The table lists the density of states near the Fermi level and Fermi velocity of 12 crystals that contain aluminium, calculated with PBEsol+SOC in FLEUR. The calculations start from structures that had already been relaxed with r2SCAN. The mean atomic mass is given by the composition alone and requires no calculation of the crystal.

| crystal | DOS within 0.2 eV of the Fermi level (states/eV per atom) | mean Fermi velocity (×10⁵ m/s) | mean atomic mass (u) |
|---|---|---|---|
| AlPd (R-3m) | 0.277 | 9.6 | 66.7 |
| Al3Cu (P4/mmm) | 0.294 | 11.0 | 36.1 |
| Al3Pt (P4/mmm) | 0.330 | 8.3 | 69.0 |
| AlAg (R-3m) | 0.345 | 9.1 | 67.4 |
| AlCu (R-3m) | 0.347 | 8.7 | 45.3 |
| AlAu (R-3m) | 0.358 | 10.2 | 112.0 |
| Al3Co (P4/mmm) | 0.452 | 5.7 | 35.0 |
| Al2SbAs (P4/mmm) | 0.491 | 6.5 | 62.7 |
| Al2SbP (P4/mmm) | 0.496 | 6.0 | 51.7 |
| Al3Mo (P4/mmm) | 0.552 | 5.5 | 44.2 |
| AlRu (CsCl type) | 0.772 | 5.6 | 64.0 |
| Zr2TiAl (P4/mmm) | 1.100 | 3.2 | 64.3 |

Where the Fermi velocity is higher, the density of states near the Fermi level is usually lower. One departure from the trend concerns AlAu and Al3Pt. The Fermi velocity is 10.2 ×10⁵ m/s for AlAu and 8.3 ×10⁵ m/s for Al3Pt, while the density of states near the Fermi level is 0.358 states/eV per atom and 0.330 states/eV per atom respectively, so the density of states near the Fermi level of AlAu is higher.